# Change in volume per atom and density of states near the Fermi level of point defects in crystals that contain niobium, as calculated

Let's start with the table. It holds the change in volume per atom and density of states near the Fermi level of 17 point defects in crystals that contain niobium, all computed with PBEsol in VASP.

```
crystal     crystal structure                                                                defect  change in volume (%)  DOS within 0.4 eV of the Fermi level (states/eV per atom)
Nb2Cr2CN                 P4mm                                            Ti-doped, cell of 24 atoms                   1.4                                                       0.50
Nb2N                    P-31m                                                              5.56% Ta                   0.0                                                       0.41
NbC                    I4/mmm                      12.5% S, +1.6% biaxial strain in the (001) plane                   2.6                                                       0.31
Nb                        bcc                                            Pb-doped, cell of 32 atoms                   0.9                                                       1.25
TiNbC2                   R-3m                                             V-doped, cell of 28 atoms                  -0.8                                                       0.34
TaNbSi2                  Pmm2                                                              12.5% Ga                   0.2                                                       0.44
Nb2C                CdI2 type                                                               16.7% N                  -0.5                                                       0.46
TaNb3Co8                  R3m                                                              12.5% Fe                   0.3                                                       1.47
NbN                   WC type                                                              5.56% Bi                   2.2                                                       0.13
Nb3CrMoN5                P3m1                                                                  5% S                   2.2                                                       0.45
NbMoN2                   Pmm2                                                              12.5% Sb                   2.6                                                       0.36
TiNbAlC                 P-6m2  In-doped, +0.5% biaxial strain in the (0001) plane, cell of 32 atoms                   0.6                                                       0.35
HfNb2Mo3N6              P-6m2                                                               16.7% C                   0.3                                                       0.41
TaNb3As2P2                 C2                                                                25% Se                   1.3                                                       0.30
TaNbAl6                  C2/m                                                              8.33% Sn                   2.6                                                       0.25
NbCrN                  P4/nmm                                                                25% Bi                   7.2                                                       0.52
HfNbCN                  P-6m2                                             O-doped, cell of 32 atoms                  -0.3                                                       0.27
```

Of all the crystals here, TaNb3Co8 with 12.5% Fe has the highest density of states near the Fermi level, at 1.47 states/eV per atom, and NbN with 5.56% Bi has the lowest, at 0.13 states/eV per atom. If you look for a relation between the density of states near the Fermi level and the change in volume per atom here, you won't find a clear one.